**C-axis product of resistivity and mean free path and density of states near the Fermi level across crystals that contain carbon**

Take 9 crystals that contain carbon. Their c-axis product of resistivity and mean free path and density of states near the Fermi level, as listed below, were obtained from PBEsol calculations in GPAW.

```
crystal  structure  c-axis product of resistivity and mean free path (×10⁻¹⁶ Ω m²)  DOS within 0.2 eV of the Fermi level (states/eV per atom)
NbC2        P6/mmm                                                             4.0                                                      0.450
CrMoC2       P-3m1                                                            10.5                                                      0.449
TaMoCS        P3m1                                                            12.2                                                      0.437
HfTaCN         R3m                                                            12.9                                                      0.289
V2GeC          R3m                                                            14.2                                                      0.668
NbVPC          R3m                                                            14.7                                                      0.580
HfTiWC3       P3m1                                                            15.8                                                      0.264
Nb2GaC         R3m                                                            39.7                                                      0.385
V2GaC          R3m                                                            39.9                                                      0.523
```

Sorting by density of states near the Fermi level does not sort the c-axis product of resistivity and mean free path. The two look unrelated in this set of crystals. 3 of the crystals contain vanadium. Their average density of states near the Fermi level comes to 0.590 states/eV per atom. The other crystals average 0.379 states/eV per atom.